The table lists elastic constant C11, bulk modulus, formation energy and maximum zone-centre phonon frequency without LO shift for 10 crystals of three elements. All values were calculated with PBE in VASP.

\begin{tabular}{lrrrr}
\hline
crystal & C11 (GPa) & bulk modulus (GPa) & formation energy (eV/atom) & max. phonon at Γ, no LO shift (cm⁻¹) \\
\hline
BaLiBi (P-6m2) & 57 & 26.11 & -0.7989 & 315.52 \\
CsHgCl3 (cubic perovskite) & 45 & 27.97 & -1.1883 & 192.69 \\
Ca3GeAs (Pm-3m) & 78 & 32.33 & -0.5155 & 303.59 \\
Hg5Te3Se2 (I-4m2) & 60 & 36.96 & -0.1681 & 142.80 \\
Ca2ClF3 (R3m) & 93 & 45.55 & -3.5184 & 364.18 \\
Ga3SbAs2 (I-4m2) & 106 & 54.01 & -0.2580 & 238.01 \\
Li7Ag2N3 (R-3m) & 111 & 63.30 & -0.2592 & 682.88 \\
NiCuTe2 (P-3m1) & 132 & 85.89 & -0.0980 & 176.08 \\
TaInO2 (P-6m2) & 269 & 97.20 & -1.8357 & 547.41 \\
Al3Ni2Rh (P4/mmm) & 247 & 170.30 & -0.7906 & 361.10 \\
\hline
\end{tabular}

For Al3Ni2Rh the bulk modulus is 170.30 GPa, the highest value here. For BaLiBi it is 26.11 GPa, the lowest value. In most cases, the crystal with the higher elastic constant C11 also has the higher bulk modulus. BaLiBi and CsHgCl3 go against this tendency. BaLiBi has the higher elastic constant C11 of the two (57 GPa against 45 GPa). Yet its bulk modulus is lower: 26.11 GPa against 27.97 GPa.